The data cover 12 crystals of space group C2/c that contain oxygen. For each one the table gives the transverse speed of sound, longitudinal speed of sound and Poisson's ratio. We calculated them with MACE-MPA-0, using MACE.

| crystal | transverse speed of sound (km/s) | longitudinal speed of sound (km/s) | Poisson's ratio |
|---|---|---|---|
| Y2C2N4O | 3.36 | 6.96 | 0.348 |
| Ga2Si2O7 | 4.02 | 7.04 | 0.258 |
| BaCuAgO2 | 1.59 | 3.41 | 0.361 |
| Li3Ni2SbO6 | 3.39 | 6.02 | 0.269 |
| LiZn2O3 | 3.13 | 5.92 | 0.307 |
| Cu2GeO2 | 2.00 | 3.89 | 0.321 |
| Ga2GeO5 | 3.32 | 6.48 | 0.323 |
| BaNaCuO2 | 1.79 | 3.75 | 0.352 |
| LaBiO4 | 2.53 | 4.80 | 0.308 |
| TaNbH2O6 | 2.03 | 4.26 | 0.353 |
| GeSnO3 | 2.45 | 4.29 | 0.260 |
| Zn3As2O8 | 2.17 | 3.87 | 0.271 |

- Ga2Si2O7 has the highest transverse speed of sound in the table, 4.02 km/s. BaCuAgO2 has the lowest transverse speed of sound, 1.59 km/s.
- As a rule of thumb, a higher transverse speed of sound comes with a higher longitudinal speed of sound in this table. Some crystals do not follow it.
- One exception is Li3Ni2SbO6. It has a higher transverse speed of sound than Y2C2N4O (3.39 km/s against 3.36 km/s), but its longitudinal speed of sound is lower (6.02 km/s against 6.96 km/s).
- The 3 crystals that contain copper have a mean transverse speed of sound of 1.79 km/s. The others have a mean of 2.93 km/s.